Calculated shear modulus, c-axis phonon-limited resistivity at 300 K and Fermi velocity of crystals of space group P4mm

The table below lists the shear modulus, c-axis phonon-limited resistivity at 300 K and Fermi velocity of 19 crystals of space group P4mm, as calculated with PBEsol in the unnamed code.

\begin{tabular}{lrrr}
\hline
crystal & shear modulus (GPa) & c-axis phonon-limited resistivity at 300 K (μΩ cm) & mean Fermi velocity (×10⁵ m/s) \\
\hline
TaW2Mo & 128 & 4 & 7.52 \\
AlCu2Ag & 37 & 6 & 10.96 \\
TaAlCoIr & 117 & 12 & 4.60 \\
Pt2SiGe & 69 & 12 & 8.01 \\
TaAlCoPt & 110 & 14 & 3.53 \\
NbAlCuAg & 66 & 15 & 6.44 \\
TaAlCuAg & 70 & 15 & 6.46 \\
TaCuW2 & 107 & 16 & 3.89 \\
Cu2PtRh & 83 & 17 & 2.90 \\
TaAlNiCu & 67 & 23 & 4.53 \\
TaAlCoNi & 96 & 25 & 3.67 \\
NbAlCuRh & 93 & 32 & 4.05 \\
Ta2CuRu & 92 & 32 & 3.94 \\
TiTaGe2 & 84 & 33 & 5.25 \\
TiCuRuW & 96 & 41 & 3.70 \\
NiRuSi2 & 87 & 43 & 2.56 \\
TiTaAlRh & 86 & 47 & 2.98 \\
TiNbAlW & 76 & 55 & 2.76 \\
Ti2AlCu & 63 & 68 & 2.40 \\
\hline
\end{tabular}

- The highest Fermi velocity in the table is found for AlCu2Ag, at 10.96 ×10⁵ m/s, and the lowest Fermi velocity for Ti2AlCu, at 2.40 ×10⁵ m/s.
- On the whole, a higher c-axis phonon-limited resistivity at 300 K is accompanied by a lower Fermi velocity, though some exceptions occur.
- The trend does not hold for TiTaGe2 and TaAlCoPt: although TiTaGe2 has the higher c-axis phonon-limited resistivity at 300 K of the two (33 μΩ cm against 14 μΩ cm), its Fermi velocity of 5.25 ×10⁵ m/s is higher than the 3.53 ×10⁵ m/s of TaAlCoPt.
- The table may be divided into the 3 crystals that contain silver and the others. The mean Fermi velocity is 7.95 ×10⁵ m/s in the first group and 4.14 ×10⁵ m/s in the second.